### The work function and density of states near the Fermi level of films with (010) faces that contain molybdenum

Using SIESTA at the LDA level, we calculated the work function and density of states near the Fermi level of 11 films with (010) faces that contain molybdenum. The table summarizes the results. Before the calculations, each crystal structure was relaxed with PBEsol.

| crystal | crystal structure | film | work function (eV) | DOS within 0.2 eV of the Fermi level (states/eV per atom) |
|---|---|---|---|---|
| MoCS(010) | Cmc2_1 | 15.1 Å | 4.9 | 0.474 |
| W3Mo2(010) | Fmmm | 6.7 Å | 4.8 | 0.965 |
| W2Mo(010) | Fmmm | 8.9 Å | 4.7 | 0.853 |
| WMo(010) | Imma | 8.9 Å | 4.6 | 0.819 |
| Ta2WMo2(010) | Fmmm | 4.6 Å | 4.5 | 1.186 |
| CrMo(010) | Cmmm | 12.8 Å | 4.5 | 0.827 |
| WMoSi4(010) | Cmmm | 11.7 Å | 4.5 | 0.403 |
| WMoSi3Ge(010) | Amm2 | 9.1 Å | 4.4 | 0.471 |
| TiNi2Pt2Mo(010) | Cm | 8.2 Å | 4.4 | 0.851 |
| Li2VMoO4(010) | C2/m | 5.5 Å | 3.5 | 0.288 |
| TiCoMo(010) | Ima2 | 8.8 Å | 3.4 | 1.214 |

The largest work function belongs to MoCS(010) (4.9 eV), the smallest to TiCoMo(010) (3.4 eV). The work function varies without a discernible dependence on the density of states near the Fermi level. Averaged over the 6 crystals that contain tungsten, the work function is 4.6 eV. The remaining crystals average 4.1 eV.